The data set covers 10 crystals of space group C2/c. For each of them the table gives the volume per atom, density and band gap, calculated with r2SCAN in VASP 6.6.1.

\begin{tabular}{lrrr}
\hline
crystal & volume per atom (Å³) & density (g/cm³) & band gap (eV) \\
\hline
YTaS4 & 21.716 & 5.1 & 0.84 \\
AlCuAg2 & 15.166 & 8.4 & 0.00 \\
NiP2 & 14.637 & 4.6 & 0.58 \\
CoPd3 & 14.302 & 11.0 & 0.00 \\
NiPd3 & 14.159 & 11.1 & 0.00 \\
RhRu2 & 13.600 & 12.4 & 0.00 \\
YTaO4 & 12.298 & 7.5 & 4.60 \\
Si2SnO6 & 12.159 & 4.1 & 4.10 \\
Nb2O5 & 12.068 & 5.2 & 3.02 \\
Ni4B3 & 8.339 & 7.6 & 0.00 \\
\hline
\end{tabular}

Crystals with a larger band gap mostly have a lower density. YTaO4 has a larger band gap than NiP2 (4.60 eV against 0.58 eV), yet its density is higher (7.5 g/cm³ against 4.6 g/cm³). I split the table into the 3 crystals that contain oxygen and the others. The mean band gap is 3.91 eV for the first group and 0.20 eV for the second.